We calculated the effective electron mass, band gap and effective hole mass of 6 crystals that contain gallium with BLYP, using VASP, and list them in the following table. Before the property calculations, each structure was relaxed with PBE. Unlike the calculated columns, the mean atomic mass comes from the formula.

```
crystal,mean atomic mass (u),electron mass (mₑ),band gap (eV),hole mass (mₑ)
GaIn2BiSe6 (R3),98,0.3,0.7,0.6
GaIn2BiS6 (R3),70,0.9,1.1,0.8
GaCuSeS (P-4),61,0.1,0.4,0.2
GaCuSeS (I2_12_12_1),61,0.1,0.3,0.2
GaCuS2 (I-42d),49,0.1,0.7,0.3
Al3Ga2CuO8 (P1),29,0.6,0.4,6.1
```

A larger effective electron mass mostly goes with a larger effective hole mass, though not in every case. Compared with Al3Ga2CuO8, GaIn2BiS6 has a larger effective electron mass (0.9 mₑ versus 0.6 mₑ) and yet a smaller effective hole mass (0.8 mₑ versus 6.1 mₑ).